# The maximum zone-centre phonon frequency without LO shift, minimum optical phonon frequency and volume per atom of crystals that contain zirconium, calculated

This table holds maximum zone-centre phonon frequency without LO shift, minimum optical phonon frequency and volume per atom of 8 crystals that contain zirconium, all worked out by calculation in the chgnet package with CHGNet 0.3.0.

| crystal | structure | max. phonon at Γ, no LO shift (cm⁻¹) | min. optical phonon at Γ (cm⁻¹) | volume per atom (Å³) |
|---|---|---|---|---|
| BaZrFe2O6 | R3 | 637 | 101 | 13.0 |
| ZrSi2 | Fddd | 297 | 70 | 16.8 |
| ZrHfMo2O8 | C222 | 618 | 70 | 14.1 |
| SrZrO3 | Amm2 | 539 | -91 | 14.9 |
| Sr4MgZr3O10 | I-4m2 | 714 | -103 | 17.6 |
| LaZr2CuO6 | P4/mmm | 728 | -138 | 14.2 |
| SrCaZrVO6 | Pmmm | 838 | -190 | 13.1 |
| SrCaZrPtO6 | Pmmm | 778 | -341 | 13.6 |

Of the crystals listed, SrCaZrVO6 has the highest maximum zone-centre phonon frequency without LO shift (838 cm⁻¹). The lowest belongs to ZrSi2 (297 cm⁻¹). Broadly, as the minimum optical phonon frequency rises here, the maximum zone-centre phonon frequency without LO shift falls. BaZrFe2O6 goes against this. Its minimum optical phonon frequency is higher than that of SrZrO3 (101 cm⁻¹ against -91 cm⁻¹), yet its maximum zone-centre phonon frequency without LO shift is higher (637 cm⁻¹ against 539 cm⁻¹). The 4 crystals that contain strontium have a mean maximum zone-centre phonon frequency without LO shift of 717 cm⁻¹. The others average 570 cm⁻¹.

Any negative value among the phonon frequencies marks an imaginary mode, and so an unstable structure in this form.